## Calculated density and mean nearest-neighbour distance for crystals that contain silicon

Below are 16 crystals that contain silicon. Their density and mean nearest-neighbour distance come from calculations with r2SCAN, run in VASP. Unlike the other columns, the mean atomic mass was not computed. It is simply read off from the formula.

| crystal | structure | mean atomic mass (u) | density (g/cm³) | mean nearest-neighbour distance (Å) |
|---|---|---|---|---|
| SiGeO4 | Cm | 27.5 | 2.461 | 1.64 |
| WSi3O8 | Cmmm | 33.0 | 6.311 | 1.80 |
| ZrSiO4 | I-4m2 | 30.6 | 4.447 | 1.83 |
| HfSi5Ge3C3 | P3m1 | 47.7 | 5.223 | 2.09 |
| HfSi2SnC2 | Imm2 | 62.9 | 7.031 | 2.11 |
| Si4Ge3Pb2C3 | P3m1 | 65.1 | 5.804 | 2.17 |
| Nb4SiC3 | P6_3/mmc | 54.5 | 7.199 | 2.27 |
| Cr3Si | Pm-3n | 46.0 | 6.835 | 2.30 |
| LaSiO | R-3m | 61.0 | 5.022 | 2.41 |
| Si4Ge3Sn | Pm | 56.1 | 4.094 | 2.41 |
| Pd4SiGe | Pmmn | 87.7 | 10.002 | 2.49 |
| Ni3SiSn3 | Cm | 80.0 | 8.104 | 2.50 |
| ZrTi3Si4 | Pm | 43.4 | 4.638 | 2.51 |
| Ru4SiPb3 | R3 | 131.7 | 12.358 | 2.51 |
| VWSi2Ge2 | P4/mmm | 72.7 | 8.709 | 2.56 |
| ZnSiSb2 | I-42d | 84.2 | 5.083 | 2.61 |

Compare the columns for mean nearest-neighbour distance and mean atomic mass. Where the mean nearest-neighbour distance is larger, the mean atomic mass is mostly higher too. Not every pair fits. Compare ZrTi3Si4 (mean nearest-neighbour distance 2.51 Å, mean atomic mass 43.4 u) with Si4Ge3Pb2C3 (mean nearest-neighbour distance 2.17 Å, mean atomic mass 65.1 u). The mean nearest-neighbour distance is larger for ZrTi3Si4, and yet the mean atomic mass is lower.